Here are calculated values for 9 films with (11-20) faces, covering minimum direct gap, ionisation energy and electron affinity, obtained with r2SCAN+rVV10 using the unnamed plane-wave code. These calculations start from structures that had already been relaxed with PBEsol.

```json
[
  {"crystal": "GeSnPb3C3(11-20)", "crystal structure": "P3m1", "film": "7.9 Å", "minimum direct gap (eV)": 0.4, "ionisation energy (eV)": 4.91, "electron affinity (eV)": 4.51},
  {"crystal": "GaIn3AsN3(11-20)", "crystal structure": "P3m1", "film": "5.4 Å", "minimum direct gap (eV)": 0.6, "ionisation energy (eV)": 4.94, "electron affinity (eV)": 4.70},
  {"crystal": "In3AsPN(11-20)", "crystal structure": "P3m1", "film": "6.0 Å", "minimum direct gap (eV)": 0.9, "ionisation energy (eV)": 5.22, "electron affinity (eV)": 4.48},
  {"crystal": "CdHg4Te4Se(11-20)", "crystal structure": "R3m", "film": "4.6 Å", "minimum direct gap (eV)": 1.6, "ionisation energy (eV)": 5.29, "electron affinity (eV)": 3.67},
  {"crystal": "Al2GaSb3(11-20)", "crystal structure": "P3m1", "film": "4.3 Å", "minimum direct gap (eV)": 1.7, "ionisation energy (eV)": 5.24, "electron affinity (eV)": 3.72},
  {"crystal": "Zn3Hg2SeS4(11-20)", "crystal structure": "–", "film": "8 Å, Se at the surface", "minimum direct gap (eV)": 1.8, "ionisation energy (eV)": 6.02, "electron affinity (eV)": 4.21},
  {"crystal": "Zn3Hg2S5(11-20)", "crystal structure": "–", "film": "8 Å, S at the surface", "minimum direct gap (eV)": 1.8, "ionisation energy (eV)": 6.11, "electron affinity (eV)": 4.28},
  {"crystal": "Zn3Hg2TeS4(11-20)", "crystal structure": "–", "film": "8 Å, Te at the surface", "minimum direct gap (eV)": 1.9, "ionisation energy (eV)": 5.76, "electron affinity (eV)": 3.90},
  {"crystal": "La3YO6(11-20)", "crystal structure": "P3m1", "film": "5.8 Å", "minimum direct gap (eV)": 3.0, "ionisation energy (eV)": 3.92, "electron affinity (eV)": 1.05}
]
```

Looking at the minimum direct gap, the extremes are La3YO6(11-20) at 3.0 eV and GeSnPb3C3(11-20) at 0.4 eV. On the whole, a larger electron affinity goes along with a smaller minimum direct gap in this set. The trend breaks for Zn3Hg2SeS4(11-20) relative to CdHg4Te4Se(11-20), where a larger electron affinity (4.21 eV rather than 3.67 eV) comes with a minimum direct gap that is larger, namely 1.8 eV rather than 1.6 eV.